The effective electron mass, band gap, electronic permittivity and mean nearest-neighbour distance of 7 crystals that contain lithium were computed in Quantum ESPRESSO 7.5 at the PBE level and are listed here.

```
crystal   structure  electron mass (mₑ)  band gap (eV)  electronic relative permittivity  mean nearest-neighbour distance (Å)
LiC            Immm                 0.6            3.3                              3.30                                 1.73
NaLiPtH4      I-4m2                 0.5            2.2                              3.88                                 1.87
LiF       rock salt                 0.9            8.9                              2.04                                 2.03
KLi6BiO6       R-3m                 0.5            1.5                              3.81                                 2.06
LiGaC      P6_3/mmc                 0.3            1.1                             11.19                                 2.22
Li4H3Cl       Pm-3m                 0.5            4.1                              3.59                                 2.26
Li3Sb         Fm-3m                 0.4            0.7                             10.15                                 2.83
```

Of all entries, Li3Sb reaches the largest mean nearest-neighbour distance (2.83 Å) and LiC the smallest (1.73 Å). As the effective electron mass increases, the mean nearest-neighbour distance mostly decreases. LiF and LiC run against this tendency: LiF has the larger effective electron mass (0.9 mₑ against 0.6 mₑ), yet its mean nearest-neighbour distance is larger, 2.03 Å against 1.73 Å. Calculations with PBE usually underestimate band gaps relative to measurement.